Mean nearest-neighbour distance, density and formation energy of crystals that contain mercury, calculated values

For 14 crystals that contain mercury, we calculated the mean nearest-neighbour distance, density and formation energy with PBE+D3(BJ), using VASP. The results are given below. Unlike the other columns, the mean atomic mass is derived from the formula rather than calculated.

| crystal | structure | mean nearest-neighbour distance (Å) | mean atomic mass (u) | density (g/cm³) | formation energy (eV/atom) |
|---|---|---|---|---|---|
| Hg6SbP | P-6m2 | 3.047 | 170 | 12.008 | 0.28 |
| AuHg3 | P6_3/mmc | 2.943 | 200 | 15.378 | 0.09 |
| HgPtSb3 | I4mm | 2.851 | 152 | 11.010 | 0.10 |
| Hg5Te3Se2 | R3m | 2.752 | 154 | 7.804 | -0.10 |
| ZnCdHg2I8 | I-42m | 2.750 | 133 | 5.643 | -0.70 |
| Sc2HgTe2S2 | R3m | 2.623 | 87 | 5.121 | -0.88 |
| Hg2PBr | R3m | 2.578 | 128 | 7.130 | -0.11 |
| ZnHg2Se3 | C2 | 2.510 | 117 | 8.012 | -0.28 |
| HgAsSe3 | C2/m | 2.438 | 102 | 6.605 | 0.01 |
| HgS | P3_221 | 2.410 | 116 | 8.112 | -0.21 |
| HgBiO2 | R-3m | 2.307 | 110 | 9.332 | -0.65 |
| Hg2SnPbO5 | P3m1 | 2.279 | 90 | 9.280 | -0.73 |
| HgO | Pnma | 2.066 | 108 | 10.618 | -0.33 |
| HgSiO3 | C2/m | 1.769 | 55 | 7.145 | -1.65 |

Where the mean atomic mass is higher, the formation energy is usually higher too. The trend does not hold for ZnCdHg2I8 and HgAsSe3. Although the mean atomic mass of ZnCdHg2I8 is higher (133 u compared with 102 u), its formation energy is lower, at -0.70 eV/atom against 0.01 eV/atom.